This table lists 7 crystals of space group Pm that contain phosphorus. For each one it gives the lattice parameter c and minimum direct gap. All values were calculated with LAK in VASP.

```
crystal      c (Å)  minimum direct gap (eV)
GaIn2BP4     6.879                      0.8
Al3BAs2P2    7.657                      1.4
AlIn3P4      7.158                      1.9
Al2GaInP4    6.877                      2.1
Al3GaAs2P2   7.955                      2.2
Al3InAs2P2   8.094                      2.3
Na2AsPH8O10  5.736                      5.0
```

The lattice parameter c doesn't tell you much about the minimum direct gap here. They aren't related in any clear way. The lattice parameter c runs from 5.736 Å for Na2AsPH8O10 up to 8.094 Å for Al3InAs2P2.